### Calculated density and volume per atom of crystals that contain lead

The table below listed the density and volume per atom of 11 crystals that contain lead, all calculated with LDA in GPAW.

| crystal | structure | density (g/cm³) | volume per atom (Å³) |
|---|---|---|---|
| HfPbH6 | C2/m | 9.89 | 8.220 |
| PbTiO3 | I4/mcm | 8.58 | 11.731 |
| PbTiO3 | P4mm | 8.32 | 12.100 |
| Ba2PbO4 | I4/mmm | 7.62 | 16.991 |
| HgPbS2 | R-3m | 8.84 | 22.166 |
| Y6InPbC2 | P4/mmm | 6.58 | 22.205 |
| ZrPbS3 | Pnma | 5.89 | 22.243 |
| MgCdPb2P4 | I-4 | 5.49 | 25.516 |
| SnPbSe2 | Pmm2 | 7.56 | 26.561 |
| Sn3PbTe2Se2 | I4/mmm | 7.15 | 28.348 |
| BaPb2P2 | P-3m1 | 7.02 | 29.019 |

As a rule, though not without exceptions, the crystals with the larger volume per atom were those with the lower density. For SnPbSe2 compared with Y6InPbC2, the tendency was reversed. The volume per atom was 26.561 Å³ against 22.205 Å³, while the density was 7.56 g/cm³ against 6.58 g/cm³, so SnPbSe2 had the larger volume per atom and still the higher density.

Despite having the larger volume per atom, SnPbSe2 was the denser crystal. Its atoms averaged 121.0 u, while those of Y6InPbC2 averaged 87.9 u. Density is the mean atomic mass divided by the volume per atom, and here the mass ratio exceeded the volume ratio. For HgPbS2 and ZrPbS3, the volume per atom hardly differed (22.166 Å³ against 22.243 Å³), yet the density was 8.84 g/cm³ for the first and 5.89 g/cm³ for the second. Reading down the column, we found the largest volume per atom for BaPb2P2 (29.019 Å³) and the smallest volume per atom for HfPbH6 (8.220 Å³). Averaged over the 3 crystals that contain oxygen, the volume per atom was 13.607 Å³. The remaining crystals averaged 23.035 Å³.